The following table gathers calculated Poisson's ratio, volume per atom and estimated Vickers hardness for 12 crystals that contain arsenic. The calculations were performed in the unnamed plane-wave code at the PBE level.

```
crystal          structure  Poisson's ratio  volume per atom (Å³)  estimated Vickers hardness (GPa)
AlGa2SbAs2              Pm            0.238                 25.66                               5.3
Al4SbAsP2             Amm2            0.257                 23.64                               5.9
InAs           zinc blende            0.283                 29.60                               3.7
AlGa2In3As3P3         P31m            0.263                 25.00                               4.9
AlGa2As2N               Pm            0.260                 18.80                               6.9
Ga2AsP                  Cm            0.227                 22.22                               6.9
In3As2P              I-4m2            0.280                 28.52                               4.0
GaInAs2               Amm2            0.258                 26.55                               4.7
AlGa4InAs6            C222            0.242                 24.56                               5.6
Al3Ga3Sb2As4            Cm            0.242                 25.62                               5.4
In3Sb2As             I-4m2            0.281                 34.14                               3.1
GaInAs2              P-4m2            0.258                 26.57                               4.7
```

No crystal in the table exceeds In3Sb2As in volume per atom (34.14 Å³), and none falls below AlGa2As2N (18.80 Å³). A higher estimated Vickers hardness tends to go with a smaller volume per atom in this table. Compare AlGa2SbAs2 with AlGa2In3As3P3: the estimated Vickers hardness is higher for AlGa2SbAs2 (5.3 GPa, against 4.9 GPa), whereas the volume per atom is larger (25.66 Å³, against 25.00 Å³). A mean volume per atom of 27.85 Å³ is found for the 7 crystals that contain indium, and one of 23.19 Å³ for the remaining crystals.